## Net spin moments per atom for a set of crystals of four elements

Below are 15 crystals of four elements with their net spin moments per atom. The values come from calculations with r2SCAN, run in VASP 6.6.1. The structures come from an earlier relaxation with PBE. The mean atomic mass comes from the formula, not from the calculations.

```
crystal     structure  net moment per atom (μB)  mean atomic mass (u)
FeNi4Pd2Pt       P4mm                      0.91                    87
Fe3Mo3GeSn         Pm                      0.91                    81
Hf2TiVSe8          Pm                      0.08                    91
Li3NbFe3O8       R-3m                      0.93                    27
Co2Ni2CuPd       P3m1                      0.92                    68
MgVPI          P4/mmm                      0.00                    58
HfMoPb3O7        I4mm                      0.16                    84
NbRuPb2O6      P4/mbm                      0.10                    70
Ba2VFeO6       P4/mmm                      0.46                    48
Fe2CuPdN       P4/mmm                      1.19                    59
AlGaFe4Co6     I4/mmm                      1.70                    56
SrRu2PbO6       I-42m                      0.41                    59
Nb2VCN2          I4mm                      0.29                    46
LaFeBiO        P4/nmm                      0.77                   105
LaFeBi2O6          R3                      0.50                    71
```

The net spin moment per atom is largest for AlGaFe4Co6 (1.70 μB) and smallest for MgVPI (0.00 μB). The net spin moment per atom varies without a clear pattern as the mean atomic mass changes.